# Calculated mean nearest-neighbour distance and formation energy for crystals that contain bismuth

I ran PBE calculations in GPAW 26.7.0 for 10 crystals that contain bismuth and collected their mean nearest-neighbour distance and formation energy in the table below. Mean atomic mass is fixed by the formula, so it is not a result of these calculations.

```
crystal,mean nearest-neighbour distance (Å),mean atomic mass (u),formation energy (eV/atom)
B8Bi3SbAs4 (I-4m2),2.179,70.9,0.43
Cs4TaBiH12 (P-3m1),2.245,51.9,0.16
BiSbS3 (C2),2.537,85.4,-0.24
InNi3Bi (P-6m2),2.543,100.0,0.06
Al3In3Bi3As2P (Cm),2.566,102.8,-0.13
Ni5CuBi2 (Amm2),2.566,96.9,0.14
ZnHgBiI (P3m1),2.826,150.5,-0.14
Sr2BiH (P4/mmm),2.870,96.3,-0.71
NaBiSe2 (Fd-3m),2.998,97.5,-0.73
Ba3SrBiSb (Imm2),3.578,138.4,-0.83
```

B8Bi3SbAs4 has the highest formation energy in the table, at 0.43 eV/atom, and Ba3SrBiSb the lowest formation energy, at −0.83 eV/atom. Formation energy and mean nearest-neighbour distance broadly move in opposite directions. Most crystals with a higher formation energy have a smaller mean nearest-neighbour distance. I find that Ni5CuBi2 and BiSbS3 break the tendency. Ni5CuBi2 has the higher formation energy (0.14 eV/atom to −0.24 eV/atom), while its mean nearest-neighbour distance, 2.566 Å, is larger than that of BiSbS3, 2.537 Å.